# Results for crystals that contain silicon: elastic constant C12 and Grüneisen parameter

Listed below are 11 crystals that contain silicon together with their elastic constant C12 and Grüneisen parameter. Each value is the result of a PET-OMAD-S calculation performed in UPET.

```
crystal     structure  C12 (GPa)  Grüneisen parameter at 300 K
Si5Ge3          P-4m2      32.15                          0.50
BaSi2          P4_332      33.34                          1.20
BaSi2       CdI2 type      36.07                          1.02
Si5Ge            P3m1      52.11                          0.33
SnSiO4       I4_1/amd      60.63                          0.97
CrSi2          P6_422      69.93                          1.62
ScAuSi   half-Heusler     103.45                          1.65
MoSi2          I4/mmm     110.61                          1.65
HfPtSi   half-Heusler     124.27                          1.75
PdSi            P2_13     148.61                          2.76
OsSi        CsCl type     182.03                          2.39
```

There is a general tendency for the elastic constant C12 to be higher in crystals with a larger Grüneisen parameter. Not every pair follows the trend, however. BaSi2 (P4_332) has a larger Grüneisen parameter than Si5Ge, with 1.20 compared with 0.33, but its elastic constant C12 of 33.34 GPa is lower than the 52.11 GPa of Si5Ge. The elastic constant C12 ranges from 32.15 GPa for Si5Ge3 to 182.03 GPa for OsSi.